Below are the lattice parameters a of 6 crystals of space group R3m that contain selenium. They were calculated with PBE+rVV10L. The program was VASP 6.6.1. The column for mean atomic mass needs no calculation. It is taken from the chemical formula.

```json
[
  {"crystal": "GeBi2Te2Se2", "mean atomic mass (u)": 129.10, "a (Å)": 4.232},
  {"crystal": "GeSb2Te2Se2", "mean atomic mass (u)": 104.18, "a (Å)": 4.156},
  {"crystal": "MoSeS", "mean atomic mass (u)": 68.99, "a (Å)": 3.239},
  {"crystal": "MoSe2", "mean atomic mass (u)": 84.63, "a (Å)": 3.309},
  {"crystal": "Ge4SnSeS4", "mean atomic mass (u)": 61.64, "a (Å)": 3.888},
  {"crystal": "SnPb4SeS4", "mean atomic mass (u)": 115.47, "a (Å)": 4.220}
]
```

GeBi2Te2Se2 has the largest lattice parameter a in the table, at 4.232 Å. MoSeS has the smallest, at 3.239 Å. In most cases, the crystal with the higher mean atomic mass also has the larger lattice parameter a. MoSeS and Ge4SnSeS4 go against this tendency. The mean atomic mass of MoSeS is higher, at 68.99 u against 61.64 u. Yet its lattice parameter a is smaller, at 3.239 Å against 3.888 Å. Consider the 3 crystals that contain germanium. Their lattice parameter a has a mean of 4.092 Å. The other crystals have a mean lattice parameter a of 3.589 Å. Not every crystal here has necessarily been made. The calculations cannot tell us which ones can be. Some exist only on paper.